**Layer spacing, energy above the bulk and minimum direct gap across a set of sheets that contain hydrogen**

The table below lists the layer spacing, energy above the bulk and minimum direct gap of 7 sheets that contain hydrogen, all calculated with PBE+D3(BJ) in Quantum ESPRESSO 7.5.

| crystal | form | layer spacing (Å) | energy above the bulk (J/m²) | minimum direct gap (eV) |
|---|---|---|---|---|
| Na2SnH6O6 | 2 layers | 4.560 | 0.53 | 3.7 |
| HC | 2 layers | 4.611 | 0.23 | 3.5 |
| MgH2O2 | 2 layers | 4.621 | 0.62 | 3.3 |
| CaH2O2 | 3 layers | 4.763 | 0.53 | 3.7 |
| MgAl2H8 | 3 layers | 5.740 | 0.38 | 4.8 |
| AlHO2 | 3 layers | 5.968 | 1.12 | 4.5 |
| LiPH2O2 | 2 layers | 6.016 | 0.23 | 5.4 |

On the whole, the layer spacing follows the minimum direct gap, with crystals of larger minimum direct gap mostly showing a larger layer spacing. A counterexample is provided by Na2SnH6O6, whose minimum direct gap of 3.7 eV is larger than the 3.3 eV of MgH2O2, while its layer spacing of 4.560 Å is smaller than that of MgH2O2, which is 4.621 Å. Of the crystals listed, LiPH2O2 has the largest minimum direct gap (5.4 eV), while the smallest minimum direct gap belongs to MgH2O2 (3.3 eV).